Data brief: density of states near the Fermi level and defect formation energy of point defects in crystals that contain tin

This brief covers 14 point defects in crystals that contain tin. Their density of states near the Fermi level and defect formation energy were calculated with PBEsol, run in VASP 6.6.1.

\begin{tabular}{lrrrr}
\hline
crystal & crystal structure & defect & DOS within 0.4 eV of the Fermi level (states/eV per atom) & defect formation energy (eV) \\
\hline
Pt10Si2SnPb & Pmmm & Sn-on-Si antisite, cell of 28 atoms & 0.2 & 2.16 \\
Li2CdGe2Sn & R3m & Ge-on-Sn antisite, cell of 24 atoms & 0.2 & 0.34 \\
Ti5Sn3 & P6\_3/mcm & Sn vacancy, cell of 31 atoms & 1.0 & 3.67 \\
InAg5SnSb & Pmm2 & Sb-on-In antisite, cell of 32 atoms & 0.3 & 0.53 \\
Li4Au2SiSn & R3m & Sn vacancy, cell of 31 atoms & 0.3 & 1.36 \\
Ge3Sn & P6\_3mc & Sn-on-Ge antisite (next to 1 Ge and 3 Sn), cell of 32 atoms & 0.1 & 0.18 \\
Sc3SnC & Pm-3m & Sc interstitial, cell of 36 atoms & 0.6 & 4.56 \\
Nb2SnC & P6\_3/mmc & C vacancy, cell of 31 atoms & 0.5 & 2.17 \\
Si3GeSnC3 & P3m1 & H interstitial, cell of 33 atoms & 0.1 & 0.23 \\
ZnSnSbAs & R3m & As-on-Sn antisite, cell of 28 atoms & 0.1 & 0.64 \\
GeSnSb4Te8 & P-1 & Sb-on-Te antisite (site 1 of 4), cell of 28 atoms & 0.4 & -0.18 \\
Ge5Sn3 & R3m & Ge vacancy (site 4 of 5), cell of 31 atoms & 0.2 & 1.69 \\
Ge2Sn & P-3m1 & Sn-on-Ge antisite (next to 4 Ge), cell of 24 atoms & 0.1 & -0.19 \\
Si4Ge3Sn & P3m1 & Ge-on-Si antisite (next to 1 Ge and 3 Sn), cell of 32 atoms & 0.1 & -0.07 \\
\hline
\end{tabular}

The highest defect formation energy belongs to the Sc interstitial in Sc3SnC and the lowest defect formation energy to the Sn-on-Ge antisite in Ge2Sn. The density of states near the Fermi level and the defect formation energy broadly move together: crystals with a higher density of states near the Fermi level generally have a higher defect formation energy. For the Sb-on-Te antisite in GeSnSb4Te8 and the As-on-Sn antisite in ZnSnSbAs the order is different: the Sb-on-Te antisite in GeSnSb4Te8 has the higher density of states near the Fermi level (0.4 states/eV per atom versus 0.1 states/eV per atom), while its defect formation energy (-0.18 eV) is lower than that of the As-on-Sn antisite in ZnSnSbAs (0.64 eV). The 7 crystals that contain germanium have a mean defect formation energy of 0.29 eV, against 2.16 eV for the others. The defects are neutral, and their energies are for atoms exchanged with the pure elements.